# Computed minimum direct gap, density and mean nearest-neighbour distance of selected crystals of space group P2/c

Below are the minimum direct gap, density and mean nearest-neighbour distance of 9 crystals of space group P2/c. None of these values is measured: each was calculated with PBEsol, using GPAW 26.7.0.

```
crystal  minimum direct gap (eV)  density (g/cm³)  mean nearest-neighbour distance (Å)
NaAuTe4                     0.48              6.6                               2.7451
LaTaO4                      4.11              7.8                               2.0065
YTaO4                       4.37              7.7                               1.9768
LuTaO4                      4.30              9.9                               1.9701
ScTaO4                      4.07              6.9                               1.9554
ZrTiO4                      2.84              4.4                               1.9488
NbInO4                      3.39              6.3                               1.9466
TaAlO4                      3.86              7.4                               1.9059
VInO4                       1.59              5.8                               1.8385
```

- At the top of the range for minimum direct gap is YTaO4, with 4.37 eV. At the bottom is NaAuTe4, with 0.48 eV.
- As the minimum direct gap becomes larger, the density mostly becomes higher too, with some exceptions.
- The trend does not hold everywhere. Compare ZrTiO4 and NaAuTe4, with a minimum direct gap of 2.84 eV and 0.48 eV respectively. Although ZrTiO4 has the larger minimum direct gap, its density of 4.4 g/cm³ is lower than the 6.6 g/cm³ found for NaAuTe4.
- The minimum direct gap does not change in one direction along the series ScTaO4 4.07 eV, YTaO4 4.37 eV, LaTaO4 4.11 eV, even though only one element is replaced down its group.
- The mean minimum direct gap is 4.14 eV among the 5 crystals that contain tantalum and 2.08 eV among the remainder.